**Calculated ionisation energy and surface energy for a set of films that contain hydrogen**

The table lists the ionisation energy and surface energy of 11 films that contain hydrogen, calculated at the r2SCAN level with VASP 6.6.1.

```
crystal,crystal structure,film,ionisation energy (eV),surface energy (J/m²)
InHO2(100),Pmn2_1,5.0 Å,6.28,1.5
CaH2(010),Pnma,3.5 Å,5.74,0.6
SrHBr(100),P4/nmm,12.5 Å,5.45,0.5
LiH(001),rock salt,10.1 Å,4.30,0.4
Na2PtH6(110),Fm-3m,10.2 Å,6.51,0.3
Cs3HF2(001),Immm,12.8 Å,3.25,0.3
Li2HCl(11-20),R-3m,15.0 Å,5.75,0.3
KHF2(100),I4/mcm,5.5 Å,8.89,0.3
NaH(001),rock salt,7.2 Å,4.39,0.3
H4BrN(110),P-43m,5.6 Å,5.97,0.2
CsH(110),CsCl type,13.1 Å,3.01,0.2
```

Within this table, no clear relation between the ionisation energy and the surface energy is apparent. The ionisation energy ranges from 3.01 eV for CsH(110) to 8.89 eV for KHF2(100).